# Crystals that contain magnesium compared by mean nearest-neighbour distance and density

Values: mean nearest-neighbour distance and density of 14 crystals that contain magnesium, obtained from PBEsol calculations run in GPAW. Unlike the other columns, the mean atomic mass is fixed by the formula.

```
crystal	structure	mean nearest-neighbour distance (Å)	mean atomic mass (u)	density (g/cm³)
MgHg2Te2Se	Imm2	2.713	126.61	6.60
MgZn2S3	Imm2	2.340	41.87	3.42
MgZn3S4	I-42m	2.338	43.59	3.61
MgSiN2	Pna2_1	1.831	20.10	3.12
Mg3P2O8	R-3m	1.654	20.22	3.44
MgAgHBr2	P2/m	2.385	58.60	4.76
BaMgZrTiO6	F-43m	2.138	39.67	5.10
MgGaAgPt	F-43m	2.745	99.24	10.35
SrMgHfTiO6	F-43m	2.117	43.43	5.76
MgAgBi	half-Heusler	2.871	113.72	7.78
MgSn2O5	Cmcm	2.019	42.71	5.44
MgGeP2	I-42d	2.385	39.72	3.00
MgCd3S4	Cmmm	2.657	61.22	5.32
MgZnSn2O4	Cmmm	2.147	48.89	6.01
```

The mean atomic mass mostly rises with the density: a higher density tends to come with a higher mean atomic mass. SrMgHfTiO6 goes against this: its density is higher than that of MgAgHBr2 (5.76 g/cm³ against 4.76 g/cm³), yet its mean atomic mass is lower (43.43 u against 58.60 u). The lower density of MgAgHBr2 comes from its larger volume per atom, 20.443 Å³ against 12.510 Å³ for SrMgHfTiO6. This outweighs its heavier atoms. At the extremes of density stand MgGaAgPt with 10.35 g/cm³ and MgGeP2 with 3.00 g/cm³. The 3 crystals that contain silver average 7.63 g/cm³ in density, the others 4.62 g/cm³.